Films that contain thorium: calculated work function, surface energy and density of states near the Fermi level

What follows is a table of 19 films that contain thorium together with their work function, surface energy and density of states near the Fermi level, each value calculated with r2SCAN in VASP.

| crystal | crystal structure | film | work function (eV) | surface energy (J/m²) | DOS within 0.2 eV of the Fermi level (states/eV per atom) |
|---|---|---|---|---|---|
| ThLuAl6(11-20) | P-6m2 | 6.3 Å | 3.844 | 1.443 | 0.721 |
| ThAg2(11-20) | P6/mmm | 4.8 Å | 3.833 | 1.256 | 1.056 |
| ThReB4(010) | Cmmm | 4.8 Å | 3.266 | 2.499 | 0.774 |
| ThSb2(100) | P4/nmm | 8.7 Å | 4.922 | 1.053 | 0.607 |
| ThAl2(11-20) | P6/mmm | 4.4 Å | 4.019 | 1.547 | 1.153 |
| ThGa4Co(110) | Cmcm | 11.9 Å | 3.684 | 1.390 | 0.453 |
| ThGaSi(100) | I-4m2 | 8.3 Å | 3.878 | 1.245 | 0.573 |
| ThWB4(010) | Cmmm | 4.8 Å | 3.199 | 2.520 | 0.872 |
| ThPt2Si2(100) | P4/nmm | 8.5 Å | 4.054 | 1.532 | 0.541 |
| ThGe2(110) | I4_1/amd | 7.1 Å | 3.826 | 0.888 | 0.453 |
| ThRh2(10-10) | P6_3/mmc | 4.0 Å | 3.232 | 1.550 | 0.966 |
| ThGaRh(10-10) | P-62m | 12.3 Å | 2.856 | 1.514 | 0.651 |
| ThBi2(100) | P4/nmm | 6.8 Å | 3.976 | 0.965 | 0.847 |
| ThN(001) | rock salt | 7.7 Å | 2.195 | 1.306 | 0.346 |
| ThPb(11-20) | R-3m | 5.2 Å | 3.236 | 0.928 | 0.890 |
| ThAu2Si2(100) | I4/mmm | 8.6 Å | 4.378 | 1.226 | 0.459 |
| ThOsSi3(100) | I4mm | 12.6 Å | 4.173 | 1.595 | 0.406 |
| ThSb(001) | rock salt | 18.9 Å | 3.404 | 0.649 | 0.748 |
| Th3Y(111) | Cu3Au type | 11.5 Å | 3.619 | 1.004 | 1.245 |

Among all entries, ThWB4(010) shows the highest surface energy and ThSb(001) the lowest surface energy, with values of 2.520 J/m² and 0.649 J/m² respectively. Within this set of crystals, the surface energy does not depend on the work function in any evident manner.